### Maximum gap near the Fermi level, substitution energy, distance to the site's neighbours and change in volume per atom computed for point defects in crystals that contain lithium

The table listed the maximum gap near the Fermi level, substitution energy, distance to the site's neighbours and change in volume per atom of 13 point defects in crystals that contain lithium, calculated with PBEsol in VASP.

| crystal | crystal structure | defect | max. gap near the Fermi level (eV) | substitution energy (eV) | mean distance to neighbours (Å) | change in volume (%) |
|---|---|---|---|---|---|---|
| LiHC2O2 | P-1 | N-doped, cell of 36 atoms | 1.99 | -0.6 | 1.026 | 0.05 |
| Li2AlGaO4 | C2/m | Si-doped, cell of 32 atoms | 4.47 | 0.8 | 1.825 | 1.11 |
| LiTa2AgO6 | R3 | Mo-doped, cell of 40 atoms | 1.25 | 3.7 | 1.952 | -0.44 |
| LiNbO3 | R3c | Zn-doped, cell of 40 atoms | 2.84 | 11.0 | 2.025 | -0.22 |
| LiIO3 | P6_3 | Co-doped, cell of 30 atoms | 1.75 | 4.1 | 2.066 | 0.25 |
| LiBiO3 | R3c | Hf-doped, cell of 40 atoms | 0.90 | -6.2 | 2.075 | -0.43 |
| LiZnN | half-Heusler | Mg-doped, cell of 48 atoms | 0.52 | 1.3 | 2.102 | 2.56 |
| Li4NF | I4_1/a | C-doped, cell of 48 atoms | 1.29 | 4.1 | 2.138 | 1.70 |
| LiNbO2 | P6_3/mmc | Zr-doped, cell of 32 atoms | 1.44 | -0.4 | 2.165 | 1.45 |
| LiTaO3 | R3c | Pd-doped, cell of 40 atoms | 1.03 | 5.4 | 2.319 | 1.83 |
| LiGaS2 | P-3m1 | Br-doped, cell of 36 atoms | 1.40 | 0.2 | 2.732 | 1.92 |
| Li3ClO | Pm-3m | Te-doped, cell of 40 atoms | 3.79 | 3.8 | 2.784 | 3.09 |
| LiIn2AgTe4 | I-4 | Na-doped, cell of 32 atoms | 0.74 | 0.4 | 2.939 | 1.98 |

The substitution energy ranged from -6.2 eV for Hf-doped LiBiO3 to 11.0 eV for Zn-doped LiNbO3. The substitution energy and the maximum gap near the Fermi level showed no evident connection among these crystals.